Calculations with PBE in VASP 6.6.1 supply the band gap, electron affinity and ionisation energy of the 12 films that contain indium shown below.

```
crystal          crystal structure                    film  band gap (eV)  electron affinity (eV)  ionisation energy (eV)
GaInS3(010)                     Cm                   5.7 Å          1.332                   4.667                    6.00
InAlN2(11-20)                    –  7 Å, Al at the surface          1.058                   4.396                    5.45
LiInTe2(11-20)                P3m1                   9.2 Å          1.105                   4.369                    5.47
GaInN2(010)                 Pmc2_1                   5.9 Å          0.861                   4.285                    5.15
AlInSbAs(11-20)               P3m1                  15.3 Å          0.560                   4.282                    4.84
In3SbAsP(100)                    –  9 Å, As at the surface          0.570                   4.120                    4.69
Al2InN3(11-20)                P3m1                   6.5 Å          1.210                   4.118                    5.33
Ga3In2As5(100)                Imm2                   8.4 Å          0.949                   3.975                    4.92
Ga3InP4(11-20)                P3m1                   4.0 Å          1.962                   3.764                    5.73
InP(110)               zinc blende                   4.2 Å          1.833                   3.566                    5.40
AlGa3InP5(100)                   –  9 Å, In at the surface          1.259                   3.234                    4.49
Y2ScInN4(100)               I4/mmm                   7.2 Å          0.214                   3.226                    3.44
```

As a rule, the ionisation energy and the band gap rise together in this table, although individual crystals may depart from this. An exception is found in GaInN2(010) and AlGa3InP5(100). The ionisation energy of GaInN2(010) is higher (5.15 eV against 4.49 eV), but its band gap, at 0.861 eV, is smaller than that of AlGa3InP5(100), at 1.259 eV. A further exception is found in InAlN2(11-20) and Al2InN3(11-20): InAlN2(11-20) has the higher ionisation energy (5.45 eV against 5.33 eV), yet its band gap (1.058 eV) is smaller than that of Al2InN3(11-20) (1.210 eV). The band gap of InAlN2(11-20) is 1.058 eV, that of InP(110) is 1.833 eV, even though the two crystals hardly differ in ionisation energy (5.45 eV and 5.40 eV). The largest band gap in the table belongs to Ga3InP4(11-20) (1.962 eV). The smallest is that of Y2ScInN4(100) (0.214 eV).